Effective electron mass, longitudinal speed of sound, band gap and transverse speed of sound in a set of crystals of space group C2/m

Using the unnamed code with PBE, we calculated the effective electron mass, longitudinal speed of sound, band gap and transverse speed of sound for 13 crystals of space group C2/m. The table shows what came out.

```
crystal       electron mass (mₑ)  longitudinal speed of sound (km/s)  band gap (eV)  transverse speed of sound (km/s)
Sc2AlN3                    0.239                               9.954            0.5                             6.108
Cd2Sb2O7                   0.250                               4.456            0.9                             2.054
Na2LiBi3S6                 0.251                               3.737            1.4                             2.122
AlInO3                     0.287                               6.642            2.3                             3.542
KSn2BiO6                   0.385                               4.827            1.9                             2.456
Cd2P2O7                    0.403                               5.763            2.9                             2.864
NaLi3H8Cl4O4               0.467                               4.817            5.2                             2.676
Sc4AlInN6                  0.469                               8.569            0.9                             5.060
Ba2SiN2Cl2                 0.518                               3.693            2.7                             1.887
Y2Si2O7                    0.526                               7.455            4.9                             3.907
Na5Li2AgO4                 0.645                               4.601            1.1                             2.230
InAu7O4                    0.742                               2.557            0.5                             0.697
Sc2Si2O7                   2.065                               8.763            4.3                             4.659
```

- The highest transverse speed of sound belongs to Sc2AlN3 (6.108 km/s). The lowest transverse speed of sound belongs to InAu7O4 (0.697 km/s).
- Crystals with a higher transverse speed of sound mostly have a higher longitudinal speed of sound as well.
- Not every pair fits. Na2LiBi3S6 has a transverse speed of sound of 2.122 km/s and Cd2Sb2O7 one of 2.054 km/s, so the transverse speed of sound of Na2LiBi3S6 is higher, but the longitudinal speed of sound of Na2LiBi3S6 is lower: 3.737 km/s, compared with 4.456 km/s for Cd2Sb2O7.
- The 3 crystals that contain scandium have a mean transverse speed of sound of 5.276 km/s, the others one of 2.443 km/s.